In this example we consider 13 crystals of space group Cm. For each of them the bulk modulus, longitudinal speed of sound, Poisson's ratio and Young's modulus were calculated at the PBEsol level using VASP 6.6.1, and the results are collected in the following table.

| crystal | bulk modulus (GPa) | longitudinal speed of sound (km/s) | Poisson's ratio | Young's modulus (GPa) |
|---|---|---|---|---|
| TaNbP2 | 211.29 | 6.4 | 0.265 | 298 |
| In2Se2S | 24.26 | 2.9 | 0.279 | 32 |
| GaInN2 | 156.42 | 6.2 | 0.295 | 192 |
| Ga5InSb3As3 | 56.26 | 4.2 | 0.261 | 81 |
| ScAl2GaN4 | 178.80 | 8.4 | 0.307 | 207 |
| ZnCd2HgTe4 | 43.51 | 3.2 | 0.337 | 43 |
| HfPt2TeSe5 | 32.00 | 2.6 | 0.256 | 47 |
| Si9Ge2Sn | 83.25 | 6.9 | 0.229 | 136 |
| Mg2BeCdS4 | 64.40 | 5.6 | 0.347 | 59 |
| Mg2SiSnO6 | 95.68 | 6.1 | 0.296 | 117 |
| ScAlGaInO6 | 151.23 | 6.9 | 0.313 | 169 |
| Sc3Al2InN6 | 216.37 | 8.9 | 0.232 | 348 |
| ScAlO3 | 129.58 | 7.8 | 0.254 | 191 |

When we compare Young's modulus and bulk modulus, we find that the two tend to rise together: a higher Young's modulus mostly goes with a higher bulk modulus. Not every crystal fits this picture. For Ga5InSb3As3 the Young's modulus is 81 GPa, which is higher than the 59 GPa of Mg2BeCdS4, but for Mg2BeCdS4 the bulk modulus is 64.40 GPa, and that of Ga5InSb3As3, 56.26 GPa, is lower. Among these crystals, the bulk modulus is highest for Sc3Al2InN6 and lowest for In2Se2S, with values of 216.37 GPa and 24.26 GPa respectively. If we separate the 3 crystals that contain nitrogen from the rest, we find an average bulk modulus of 183.86 GPa for this group and 89.15 GPa for the remaining crystals.